The following table summarises density, formation energy and mean nearest-neighbour distance for 19 crystals of three elements. The values were computed in MACE 0.3.16 at the MACE-MPA-0 level.

```
crystal    structure  density (g/cm³)  formation energy (eV/atom)  mean nearest-neighbour distance (Å)
TiGe2O6         C222            2.958                     -2.2375                                1.759
MgTi2O5       Cmc2_1            3.543                     -3.1402                                1.921
MnCdS2          P3m1            3.930                     -0.5897                                2.489
CaZnO2          Pmmn            4.709                     -2.2374                                2.199
Ti4CN           Cmmm            4.746                     -1.0231                                2.090
Zn2Al3In        Fmm2            5.013                      0.1080                                2.678
Ga4InSb5         R3m            5.360                     -0.1426                                2.701
GdAl3Cu         I4mm            5.407                     -0.4600                                2.542
Sn4PbS5       I4/mmm            5.475                     -0.4288                                2.890
ZnGa2O4          R3m            5.736                     -1.8330                                1.973
EuZn2P2        P-3m1            5.772                     -0.7479                                2.562
Al4CoNi3          Pm            5.849                     -0.5301                                2.429
ZnSnO2         P-6m2            5.939                     -1.0321                                2.181
Cd3Hg2Te5        R3m            6.194                     -0.3712                                2.877
Li2PbO3         C2/c            6.603                     -1.5791                                2.166
LuTaO4          P2_1            9.821                     -3.4193                                2.044
IrRuSi2       Pmn2_1           10.359                     -0.6778                                2.441
NbW2Mo3         C2/m           12.782                     -0.0560                                2.744
Ta3Co2Cu      P4/mmm           13.857                     -0.0350                                2.681
```

For Sn4PbS5, a mean nearest-neighbour distance of 2.890 Å is obtained, the largest in the table. The smallest, 1.759 Å, is obtained for TiGe2O6. On the whole, the mean nearest-neighbour distance is larger where the formation energy is higher, although the tendency is not strict. An exception is seen for Zn2Al3In and Sn4PbS5: Zn2Al3In has the higher formation energy of the two (0.1080 eV/atom against -0.4288 eV/atom), yet its mean nearest-neighbour distance is smaller (2.678 Å against 2.890 Å).